Using GPAW 26.7.0 with PBEsol, we computed the in-plane Young's modulus and mean nearest-neighbour distance of 6 sheets that contain hafnium. The results are listed in the table.

| crystal | in-plane Young's modulus (N/m) | mean nearest-neighbour distance (Å) |
|---|---|---|
| HfS3 | 97.1 | 2.336 |
| Hf3Se2S4 | 76.7 | 2.558 |
| HfSeS | 74.7 | 2.574 |
| Hf3Se5S | 71.6 | 2.619 |
| HfSnS4 | 64.4 | 2.540 |
| HfSn2Se6 | 51.4 | 2.683 |

Crystals with a larger mean nearest-neighbour distance tended to have a lower in-plane Young's modulus. HfSeS and HfSnS4 went against this. With 2.574 Å, HfSeS had a larger mean nearest-neighbour distance than HfSnS4, which had 2.540 Å. Even so, the in-plane Young's modulus of HfSeS, 74.7 N/m, was higher than that of HfSnS4, 64.4 N/m. The largest mean nearest-neighbour distance in the table was found for HfSn2Se6, at 2.683 Å, while the smallest mean nearest-neighbour distance was that of HfS3, at 2.336 Å.